# Calculated values of density, mean nearest-neighbour distance and formation energy across crystals of space group Pm that contain selenium

Using VASP at the r2SCAN+D3(BJ) level, we calculated the density, mean nearest-neighbour distance and formation energy of 11 crystals of space group Pm that contain selenium. The results are tabulated below. The mean atomic mass in the table is not a calculated result but follows directly from the chemical formula.

| crystal | density (g/cm³) | mean atomic mass (u) | mean nearest-neighbour distance (Å) | formation energy (eV/atom) |
|---|---|---|---|---|
| BiSb3Te4Se2 | 6.6 | 124 | 2.97 | -0.23 |
| GeSnSe3S | 5.4 | 77 | 2.54 | -0.31 |
| Pt4Te3Se4S | 9.5 | 126 | 2.54 | -0.42 |
| Ga2In6Te3Se5 | 5.4 | 100 | 2.63 | -0.54 |
| Al4Ga2In2Te3Se5 | 4.6 | 78 | 2.51 | -0.60 |
| VSnSe2S2 | 4.9 | 65 | 2.46 | -0.65 |
| Al8Se7S | 3.4 | 50 | 2.42 | -0.84 |
| HfSnSe3S | 6.2 | 94 | 2.61 | -1.01 |
| ZrWSe2S2 | 6.4 | 83 | 2.49 | -1.05 |
| NbMo3SeS7 | 5.1 | 57 | 2.42 | -1.07 |
| Hf2WMoSe3S5 | 6.9 | 86 | 2.48 | -1.09 |

The highest formation energy in the table belongs to BiSb3Te4Se2, at -0.23 eV/atom, and the lowest to Hf2WMoSe3S5, at -1.09 eV/atom. Sorting the table by mean nearest-neighbour distance shows the formation energy generally increasing as well, with some exceptions. The tendency does not hold for HfSnSe3S and Al4Ga2In2Te3Se5. The mean nearest-neighbour distance is 2.61 Å for HfSnSe3S and 2.51 Å for Al4Ga2In2Te3Se5, while the formation energy is -1.01 eV/atom and -0.60 eV/atom respectively, so the formation energy of HfSnSe3S is lower. Although the mean nearest-neighbour distance of Al4Ga2In2Te3Se5 (2.51 Å) is close to that of ZrWSe2S2 (2.49 Å), their formation energy differs markedly: -0.60 eV/atom against -1.05 eV/atom. Some of the crystals considered here exist only on paper, and the calculations do not show which of them can be made.